Using VASP 6.6.1, PBEsol calculations were carried out for 16 crystals of space group R-3m. The table holds their calculated density and volume per atom. The mean atomic masses were derived from the formulas alone.

\begin{tabular}{lrrr}
\hline
crystal & density (g/cm³) & volume per atom (Å³) & mean atomic mass (u) \\
\hline
HgPt6Sn & 18.996 & 16.279 & 186.2 \\
Pb5Te2Se3 & 8.373 & 30.304 & 152.8 \\
Rb4Au7Sn2 & 8.404 & 29.762 & 150.6 \\
Pd3Bi2Te2 & 10.589 & 22.233 & 141.8 \\
Nb7Pt6 & 14.079 & 16.520 & 140.1 \\
VW & 13.589 & 14.345 & 117.4 \\
NbRu & 10.436 & 15.433 & 97.0 \\
Ta8NiC4S8 & 9.754 & 14.680 & 86.2 \\
SrGaCu2 & 5.812 & 20.317 & 71.1 \\
Li2MgMnPd4 & 7.760 & 13.877 & 64.9 \\
FeCo3 & 9.145 & 10.561 & 58.2 \\
V2WMo2C5 & 9.253 & 9.649 & 53.8 \\
Ti3TaC4 & 7.584 & 10.198 & 46.6 \\
FeCoO2 & 6.583 & 9.256 & 36.7 \\
LiScS2 & 2.786 & 17.290 & 29.0 \\
Sc3Al2N5 & 4.279 & 10.045 & 25.9 \\
\hline
\end{tabular}

The largest volume per atom in the table belonged to Pb5Te2Se3 (30.304 Å³), the smallest to FeCoO2 (9.256 Å³). A larger volume per atom tended to go with a higher mean atomic mass. Against this, LiScS2 had a larger volume per atom than VW (17.290 Å³ and 14.345 Å³), while its mean atomic mass was lower (29.0 u and 117.4 u).